**Calculated values of maximum gap near the Fermi level and distance to the site's neighbours across bromine-doped crystals**

The table below lists the calculated maximum gap near the Fermi level and distance to the site's neighbours of 9 bromine-doped crystals. All values were obtained with PBE in Quantum ESPRESSO 7.5.

| crystal | crystal structure | defect | max. gap near the Fermi level (eV) | mean distance to neighbours (Å) |
|---|---|---|---|---|
| RbI | rock salt | Br-doped, cell of 32 atoms | 3.775 | 3.625 |
| MgCd2Te2Se | P3m1 | Br-doped, cell of 24 atoms | 0.450 | 2.964 |
| Cd4Se3S | P-43m | Br-doped, cell of 32 atoms | 0.550 | 2.961 |
| Cd6Se5S | Cm | Br-doped, cell of 36 atoms | 0.527 | 2.953 |
| SnS2 | Fd-3m | Br-doped, cell of 24 atoms | 1.049 | 2.925 |
| AgCl | rock salt | Br-doped, cell of 32 atoms | 0.872 | 2.864 |
| Sc4Te2Se3S | – | Br-doped, sheet, cell of 20 atoms | 0.311 | 2.771 |
| Zn4TeS3 | P-43m | Br-doped, cell of 32 atoms | 1.121 | 2.709 |
| MgZnO2 | P3m1 | Br-doped, cell of 32 atoms | 1.312 | 2.470 |

Across these crystals, knowing the distance to the site's neighbours says little about the maximum gap near the Fermi level. The largest maximum gap near the Fermi level in the table belongs to Br-doped RbI (3.775 eV), and the smallest belongs to Br-doped Sc4Te2Se3S (0.311 eV). Averaged over the 4 crystals that contain selenium, the maximum gap near the Fermi level is 0.460 eV, compared with 1.626 eV for the remaining ones.